## Crystals of space group P-31c: lattice parameter a and band gap on the k-point mesh

We calculated lattice parameter a and band gap on the k-point mesh for 12 crystals of space group P-31c. The runs used PBE+U in VASP. Results are in the table. Zero stands for any gap under 0.1 eV. The calculations do not give the mean atomic mass. The formula fixes it.

| crystal | a (Å) | gap on the k-point mesh (eV) | mean atomic mass (u) |
|---|---|---|---|
| ErCrTeO6 | 5.176 | 2.64 | 49.21 |
| BaVAgF6 | 5.944 | 2.46 | 45.57 |
| CdNiAgF6 | 5.529 | 0.00 | 43.66 |
| CrAgPdF6 | 5.661 | 0.47 | 42.25 |
| SrFePdF6 | 5.750 | 0.00 | 40.43 |
| CdCoCuF6 | 5.346 | 0.00 | 38.76 |
| CaCoAgF6 | 5.684 | 0.40 | 35.65 |
| Mn2Ag2B2O7 | 5.108 | 0.00 | 35.33 |
| SrCrCuF6 | 5.558 | 0.59 | 35.24 |
| NaVCdF6 | 5.555 | 2.63 | 33.37 |
| LiCdFeF6 | 5.204 | 4.00 | 32.13 |
| CaFeCuF6 | 5.409 | 0.19 | 30.38 |

The lattice parameter a does not follow the mean atomic mass in any clear way in this set. The lattice parameter a ranges from 5.108 Å for Mn2Ag2B2O7 to 5.944 Å for BaVAgF6.